**Crystals of space group I-42d: mean nearest-neighbour distance and band gap**

This table holds 13 crystals of space group I-42d. The mean nearest-neighbour distance and band gap shown for each were calculated with PBE in Quantum ESPRESSO.

\begin{tabular}{lrr}
\hline
crystal & mean nearest-neighbour distance (Å) & band gap (eV) \\
\hline
ZrHf3O8 & 2.0756 & 4.3 \\
In2AsP & 2.6082 & 0.0 \\
SiO2 & 1.6268 & 5.8 \\
HfSi2N4 & 1.7973 & 3.0 \\
LiAgF2 & 2.0038 & 1.3 \\
InCuTe2 & 2.6732 & 0.0 \\
MnCdS2 & 2.4329 & 1.4 \\
Si2GeN4 & 1.7695 & 3.1 \\
MnCdTe2 & 2.7574 & 1.4 \\
Si2PbN4 & 1.8133 & 0.8 \\
InAgS2 & 2.5241 & 0.3 \\
MgGeP2 & 2.4046 & 1.5 \\
MnCdSe2 & 2.5620 & 1.2 \\
\hline
\end{tabular}

I see a tendency for band gap and mean nearest-neighbour distance to move in opposite directions, with some exceptions. Not every pair fits. The mean nearest-neighbour distance of MnCdTe2 is larger than that of InAgS2 (2.7574 Å against 2.5241 Å), although the band gap of MnCdTe2 is larger (1.4 eV against 0.3 eV).